The table lists 13 point defects in crystals that contain chlorine with their defect formation energy, outward shift of the neighbours, maximum gap near the Fermi level and maximum atomic spin moment. All values were calculated with PBEsol in the unnamed plane-wave code.

| crystal | crystal structure | defect | defect formation energy (eV) | mean outward shift of neighbours (Å) | max. gap near the Fermi level (eV) | max. spin moment of an atom (μB) |
|---|---|---|---|---|---|---|
| NaScNCl | R3m | Sc-on-Na antisite, cell of 52 atoms | 0.3 | −0.1 | 2.9 | 0.298 |
| KCl | Immm | K vacancy, −1% biaxial strain in the (110) plane, cell of 31 atoms | 1.3 | 0.1 | 5.2 | 0.105 |
| KClO3 | R3m | Cl vacancy, cell of 44 atoms | 1.6 | −0.4 | 2.6 | 0.273 |
| Rb3Cr2Cl9 | P6_3/mmc | Cl vacancy (5-fold site), cell of 27 atoms | 2.3 | 0.1 | 0.5 | 3.154 |
| K2PtCl4 | P4/mmm | Cl vacancy, cell of 27 atoms | 3.0 | 0.0 | 0.8 | 0.419 |
| ThCl4 | I4_1/amd | Cl vacancy, cell of 29 atoms | 3.6 | −0.3 | 3.7 | 0.199 |
| Na6MnCl8 | Fm-3m | Cl vacancy (5-fold site), cell of 29 atoms | 4.1 | 0.0 | 1.3 | 4.322 |
| K3I2Cl | C2/m | Cl vacancy, +2.4% biaxial strain in the (11-20) plane, cell of 23 atoms | 4.3 | 0.1 | 2.7 | 0.016 |
| K2BrCl | P4/mmm | Cl vacancy, cell of 31 atoms | 4.4 | 0.1 | 3.9 | 0.014 |
| LiCl | Immm | Cl vacancy, +1.5% biaxial strain in the (110) plane, cell of 53 atoms | 4.6 | 0.0 | 3.9 | 0.023 |
| Li2BrCl | P3m1 | Cl vacancy, cell of 35 atoms | 4.7 | 0.0 | 3.3 | 0.041 |
| CdHClO | P6_3mc | Cd vacancy, cell of 31 atoms | 5.8 | 0.3 | 2.6 | 0.156 |
| LaCl3 | P6_3/m | La vacancy, cell of 23 atoms | 12.9 | 0.1 | 3.7 | 0.298 |

Among these crystals, the maximum gap near the Fermi level of the K vacancy in KCl is largest, namely 5.2 eV. That of the Cl vacancy in Rb3Cr2Cl9 is smallest, namely 0.5 eV. On the whole, the maximum gap near the Fermi level is smaller where the maximum atomic spin moment is larger. This is a tendency, not a law. The Cl vacancy in ThCl4 is an exception. Its maximum atomic spin moment is larger than that of the Cl vacancy in K3I2Cl (0.199 μB against 0.016 μB). Yet its maximum gap near the Fermi level, 3.7 eV, is larger than that of the Cl vacancy in K3I2Cl, 2.7 eV. The defect energies are for neutral defects. Atoms are taken to be exchanged with the pure elements.